For this table I ran UPET with PET-OMat-S on 13 crystals with the rock-salt structure and took their bulk modulus and lattice parameter a from the output.

\begin{tabular}{lrr}
\hline
crystal & bulk modulus (GPa) & a (Å) \\
\hline
HfC & 233 & 4.64 \\
SnC & 141 & 4.79 \\
ScS & 97 & 5.22 \\
AlAs & 73 & 5.31 \\
GeS & 64 & 5.44 \\
MgSe & 63 & 5.51 \\
MnS & 61 & 4.97 \\
HgS & 60 & 5.58 \\
CrTe & 60 & 5.73 \\
SnBi & 49 & 6.35 \\
SnSb & 48 & 6.18 \\
PbTe & 37 & 6.57 \\
SrTe & 34 & 6.73 \\
\hline
\end{tabular}

As far as I can see, bulk modulus tends to drop as lattice parameter a rises in this set. I'd point out AlAs and MnS as a counterexample. AlAs has a lattice parameter a of 5.31 Å and MnS one of 4.97 Å, while their bulk moduli are 73 GPa and 61 GPa, so the bulk modulus of AlAs is higher. I get the highest bulk modulus for HfC (233 GPa) and the lowest bulk modulus for SrTe (34 GPa).